The following values of mean nearest-neighbour distance and density were computed for 8 crystals that contain zirconium. All calculations were performed with PBE in the unnamed plane-wave code.

```
crystal             mean nearest-neighbour distance (Å)  density (g/cm³)
Ba4Zr5SnO15 (Cmmm)                                 2.28              6.0
ZrHfCN (P1)                                        2.29              9.9
ZrSnO4 (I4_1/a)                                    2.03              6.4
SrZr2PbO6 (P4mm)                                   2.16              6.4
ZrHfTi2Re8 (P3m1)                                  2.72             15.2
Zr2NbSiO8 (Cmmm)                                   1.92              5.2
Zr3Ta3Sb2 (Pmm2)                                   2.76             10.9
ZrSi5N8 (I-4)                                      1.77              3.8
```

The density ranges from 3.8 g/cm³ for ZrSi5N8 to 15.2 g/cm³ for ZrHfTi2Re8. On the whole, a higher density is accompanied by a larger mean nearest-neighbour distance, though some exceptions occur. Exceptions do occur. For ZrSnO4, a density of 6.4 g/cm³ is found together with a mean nearest-neighbour distance of 2.03 Å, and for Ba4Zr5SnO15, a density of 6.0 g/cm³ together with a mean nearest-neighbour distance of 2.28 Å. Thus ZrSnO4 has the higher density, but its mean nearest-neighbour distance is smaller. A mean density of 6.0 g/cm³ is obtained for the 4 crystals that contain oxygen, and one of 9.9 g/cm³ for the rest.